Results for crystals of space group R-3m: density, mean nearest-neighbour distance and band gap

For 9 crystals of space group R-3m we compute the density, mean nearest-neighbour distance and band gap with PW91 in SIESTA. The table gives the values. We take the mean atomic mass directly from the formula, not from the calculations.

| crystal | density (g/cm³) | mean nearest-neighbour distance (Å) | band gap (eV) | mean atomic mass (u) |
|---|---|---|---|---|
| Mg6ZnO7 | 3.910 | 2.136 | 3.365 | 23 |
| Mg6ZnS7 | 2.870 | 2.615 | 1.927 | 31 |
| Y2Al3In3N8 | 6.247 | 2.244 | 1.401 | 45 |
| Mg6ZnSe7 | 4.328 | 2.750 | 1.187 | 55 |
| YAl3N4 | 4.651 | 2.131 | 0.536 | 28 |
| YIn3N4 | 7.434 | 2.390 | 0.388 | 61 |
| Co3Cu3Sn2 | 9.003 | 2.537 | 0.000 | 76 |
| Li5Cd2 | 3.400 | 2.827 | 0.000 | 37 |
| HfTiC2 | 9.057 | 2.237 | 0.000 | 63 |

Crystals with a higher mean atomic mass mostly have a smaller band gap. Y2Al3In3N8 departs from this tendency. Its mean atomic mass is higher than that of YAl3N4 (45 u against 28 u), but its band gap is larger (1.401 eV against 0.536 eV). A further exception appears for Mg6ZnSe7 and Li5Cd2. Although Mg6ZnSe7 has the higher mean atomic mass, with 55 u against 37 u for Li5Cd2, the calculation gives Mg6ZnSe7 a band gap of 1.187 eV, which is larger than the 0.000 eV of Li5Cd2. The mean band gap is 2.160 eV among the 3 crystals that contain zinc and 0.388 eV among the others. Along the series Mg6ZnO7 3.365 eV, Mg6ZnS7 1.927 eV, Mg6ZnSe7 1.187 eV, where only one element moves down its group, the band gap falls at each step.